The table lists the energy above the bulk and layer spacing of 15 sheets that contain selenium, as calculated at the PET-OMat-S+D3(BJ) level with UPET.

| crystal | form | energy above the bulk (J/m²) | layer spacing (Å) |
|---|---|---|---|
| ZrSe2 | 2 layers | 0.47 | 6.054 |
| Sn3SeS5 | 2 layers | 0.33 | 5.943 |
| Hf3SeS5 | 2 layers | 0.42 | 5.839 |
| YInSe2S | 2 layers | 0.37 | 9.263 |
| ZrHfSe4 | 2 layers | 0.46 | 6.071 |
| ScAsTeSe2 | 3 layers | 0.77 | 9.338 |
| WSe2 | 3 layers | 0.58 | 6.452 |
| WMoSe3S | 2 layers | 0.56 | 6.369 |
| TaInSe2S2 | 2 layers | 0.42 | 5.822 |
| GaAsTeSe2 | 2 layers | 0.42 | 9.287 |
| GaIn2Se3 | 2 layers | 0.32 | 8.201 |
| NbBiSe2S2 | 3 layers | 0.38 | 5.804 |
| SbSe2 | 4 layers | 0.53 | 4.830 |
| HfSeS | 3 layers | 0.43 | 5.929 |
| MoTeSe | 5 layers | 0.58 | 6.652 |

Among the crystals listed, the layer spacing is largest for ScAsTeSe2, at 9.338 Å, and smallest for SbSe2, at 4.830 Å. No clear relation between the layer spacing and the energy above the bulk is apparent in this table.